**Band gaps for a set of crystals that contain phosphorus**

For 6 crystals that contain phosphorus, the band gaps were computed with revTPSS, using VASP. The results are given in the table. Structural relaxation was done beforehand with HSE06. The mean atomic mass is included for reference. It is fixed by the formula, not computed.

```
crystal            mean atomic mass (u)  band gap (eV)
AlB2SbAsP (Cm)                    46.04           0.30
AlB2SbP2 (P3m1)                   38.72           0.33
Al2B4Sb2AsP3 (Cm)                 42.38           0.41
Al2B4Sb2As3P (Cm)                 49.71           0.46
CdGeP2 (I-42d)                    61.75           0.99
Mg2PN3 (Cmc2_1)                   20.27           3.73
```

We see no clear trend connecting the band gap to the mean atomic mass here. The band gap is largest for Mg2PN3 (3.73 eV) and smallest for AlB2SbAsP (0.30 eV). The mean band gap is 0.39 eV for the 3 crystals that contain arsenic and 1.68 eV for all others.